For 11 crystals that contain tantalum, the table gives the densities of states near the Fermi level as calculated with r2SCAN+rVV10 in VASP. Before the calculations, each structure was relaxed with PBE. The column of mean atomic mass comes from the formula, not from the calculations.

```
crystal            mean atomic mass (u)  DOS within 0.2 eV of the Fermi level (states/eV per atom)
TaNb3P4 (Cmmm)                    72.95                                                        0.7
Hf2Ta3C5 (I4/mmm)                 95.99                                                        0.3
Ta2W (P4/mmm)                    181.91                                                        0.9
TaNbN2 (P-6m2)                    75.47                                                        0.5
TaSi (I-4m2)                     104.52                                                        0.5
TaW2Mo2 (Fmm2)                   148.11                                                        0.4
Ta2NbP3 (P-6m2)                   91.29                                                        0.2
TaNbC2 (Pmm2)                     74.47                                                        0.8
TiTaC2 (R-3m)                     63.21                                                        0.3
Ta2Nb2VC5 (Imm2)                  65.87                                                        0.4
TaFeSe4 (Cmmm)                    92.11                                                        0.7
```

No clear relation between density of states near the Fermi level and mean atomic mass appears in these data.